The following table collects the distance to the site's neighbours and change in volume per atom for 9 sodium-doped crystals. Every entry comes from a calculation with PET-MAD-S 1.6 in UPET.

```
crystal,crystal structure,defect,mean distance to neighbours (Å),change in volume (%)
PbTe,rock salt,"Na-doped, cell of 32 atoms",3.284,-0.629
SrTiO3,cubic perovskite,"Na-doped, cell of 40 atoms",2.787,-0.518
CaMgZn4As4,P2/m,"Na-doped, cell of 40 atoms",2.976,-0.508
CaB6,Pm-3m,"Na-doped, cell of 28 atoms",3.033,-0.151
ZrHfCN,R3m,"Na-doped, cell of 28 atoms",2.420,0.367
Zr2HfTiSi4,Pm,"Na-doped, cell of 32 atoms",2.759,0.416
Cu2HgSnTe4,I-42m,"Na-doped, cell of 32 atoms",2.936,0.454
ZnCu,R-3m,"Na-doped, +1.5% biaxial strain in the (111) plane, cell of 32 atoms",2.659,0.853
Sc2C,CdI2 type,"Na-doped, cell of 27 atoms",2.574,2.949
```

The largest distance to the site's neighbours in the table belongs to Na-doped PbTe (3.284 Å). The smallest belongs to Na-doped ZrHfCN (2.420 Å). Comparing the columns, crystals with a larger change in volume per atom mostly have a smaller distance to the site's neighbours. Compare Na-doped CaB6 and Na-doped SrTiO3. Na-doped CaB6 has the larger change in volume per atom, -0.151 % against -0.518 %. But its distance to the site's neighbours, 3.033 Å, is larger than the 2.787 Å of Na-doped SrTiO3.